# Calculated density, volume per atom and band gap of crystals that contain lead

For 16 crystals that contain lead, the table gives the density, volume per atom and band gap as LDA+U calculations in SIESTA 5.4.2 yield them. Unlike the other columns, the mean atomic mass needs no calculation, since the formula fixes it.

```
crystal                    density (g/cm³)  mean atomic mass (u)  volume per atom (Å³)  band gap (eV)
Hf2TiPb3O9 (Pm)                        9.8                  78.0                  13.2          2.433
TiPbBi2O6 (R3)                         8.8                  76.9                  14.6          1.829
HfTiPb2O6 (P4mm)                       9.5                  73.7                  12.9          2.003
CaHfPb2O6 (P4mm)                       8.5                  72.9                  14.3          1.048
TiSn2Pb3O9 (Pm)                        8.8                  70.1                  13.2          1.520
Ti2SnPb3O9 (Cmmm)                      8.7                  65.3                  12.5          2.616
ZrTiPb2O6 (R3m)                        8.3                  64.9                  13.0          2.660
ZrTiPb2O6 (Pmm2)                       8.2                  64.9                  13.2          2.377
ZrTi2Pb3O9 (P4mm)                      8.3                  63.5                  12.7          1.912
Ba2TiPbO6 (Fm-3m)                      7.5                  62.6                  13.9          1.397
PbTiO3 (cubic perovskite)              8.4                  60.6                  11.9          1.934
ZrTiSnPbO6 (R3m)                       7.1                  56.1                  13.1          2.232
ZrTiSnPbO6 (Pmm2)                      7.1                  56.1                  13.1          1.561
SrTiSnPbO6 (Pmmm)                      7.4                  55.7                  12.6          2.592
MnPbO4 (Cmmm)                          7.8                  54.4                  11.5          0.000
Li2TiPbO4 (I-4m2)                      5.6                  41.6                  12.2          0.606
```

Hf2TiPb3O9 has the highest density in the table, 9.8 g/cm³, and Li2TiPbO4 the lowest, 5.6 g/cm³. The table shows a tendency for the density to increase along with the mean atomic mass. One exception involves ZrTiPb2O6 (Pmm2) and PbTiO3. Although ZrTiPb2O6 (Pmm2) has the higher mean atomic mass, with 64.9 u against 60.6 u, its density of 8.2 g/cm³ is lower than that of PbTiO3, 8.4 g/cm³. The 3 crystals that contain hafnium have a mean density of 9.3 g/cm³, the others one of 7.8 g/cm³.